Crystals that contain oxygen and their volume per atom and maximum zone-centre phonon frequency without LO shift

We ran SevenNet-l3i5 calculations in SevenNet on 16 crystals that contain oxygen, and what you see in the table are the resulting volume per atom and maximum zone-centre phonon frequency without LO shift.

```
crystal            structure  volume per atom (Å³)  max. phonon at Γ, no LO shift (cm⁻¹)
LuScAl2O6             P2_1/c                 11.26                                799.09
HfNbPb2O6             P4/mmm                 14.17                                623.24
InBiTeO               P4/nmm                 24.54                                361.55
SnSiO4                C222_1                 17.49                                996.96
LaScAlBiO6                R3                 13.55                                591.13
Sr2ScTaO6                R-3                 13.48                                802.41
YAlO3       cubic perovskite                 10.29                                726.02
BaCaFe2O6             P4/mmm                 12.20                                471.22
TlBiSeO               P4/mmm                 23.62                                205.81
ZnCu2SiO4              P-3m1                 10.94                                742.96
SiSnCO6                   P2                 13.56                               1171.34
ZrRuPb2O6               I4mm                 13.69                                821.74
Zr2HfPb3O9              Cmmm                 14.76                                756.51
SrCaHf2O6               Imm2                 13.50                                785.25
HfSnO4                 P-4m2                 11.69                                661.28
Ba2NbRuO6             P4/mmm                 13.88                                659.84
```

For maximum zone-centre phonon frequency without LO shift and volume per atom, there's no clear pattern across the table. Averaged over the 3 crystals that contain bismuth, the maximum zone-centre phonon frequency without LO shift is 386.16 cm⁻¹, while the others come to 770.60 cm⁻¹.